Memo on formation energy, volume per atom and maximum zone-centre phonon frequency without LO shift of crystals of space group Cm that contain selenium

The formation energy, volume per atom and maximum zone-centre phonon frequency without LO shift of 15 crystals of space group Cm that contain selenium are tabulated below. I obtained them from calculations with PET-MAD-S 1.6+D3(BJ), carried out in UPET 0.3.1.

| crystal | formation energy (eV/atom) | volume per atom (Å³) | max. phonon at Γ, no LO shift (cm⁻¹) |
|---|---|---|---|
| Sb4Te5Se | −0.1333 | 32.89 | 206 |
| BiSb3Te4Se2 | −0.2534 | 31.42 | 179 |
| InSbTe2Se | −0.3285 | 30.19 | 188 |
| Bi4TeSe5 | −0.4304 | 29.78 | 174 |
| SbAsTe2Se | −0.1154 | 28.60 | 207 |
| In4Se3S | −0.6908 | 28.51 | 284 |
| Hg5PbSe3S3 | −0.2849 | 28.42 | 285 |
| GeSnBi4Se8 | −0.3903 | 27.84 | 206 |
| GaSb3Te2Se4 | −0.2886 | 27.32 | 206 |
| Mg5PbSe3S3 | −1.3832 | 25.75 | 385 |
| In3SbSe4S2 | −0.6211 | 25.30 | 304 |
| Zn2BeHg3Se6 | −0.5004 | 24.64 | 478 |
| AlGaSe3 | −0.7631 | 22.16 | 408 |
| W2MoSe2S4 | −0.9129 | 18.73 | 422 |
| W3Se2S4 | −0.8856 | 18.70 | 417 |

Crystals with a higher formation energy tend to have a larger volume per atom as well, though not in every case. I find that Hg5PbSe3S3 and Bi4TeSe5 break the tendency. Hg5PbSe3S3 has the higher formation energy (−0.2849 eV/atom to −0.4304 eV/atom), while its volume per atom, 28.42 Å³, is smaller than that of Bi4TeSe5, 29.78 Å³. No crystal in the table exceeds SbAsTe2Se in formation energy (−0.1154 eV/atom), and none falls below Mg5PbSe3S3 (−1.3832 eV/atom). Mean formation energy: −0.2583 eV/atom for the 6 crystals that contain tellurium, −0.7147 eV/atom for the others.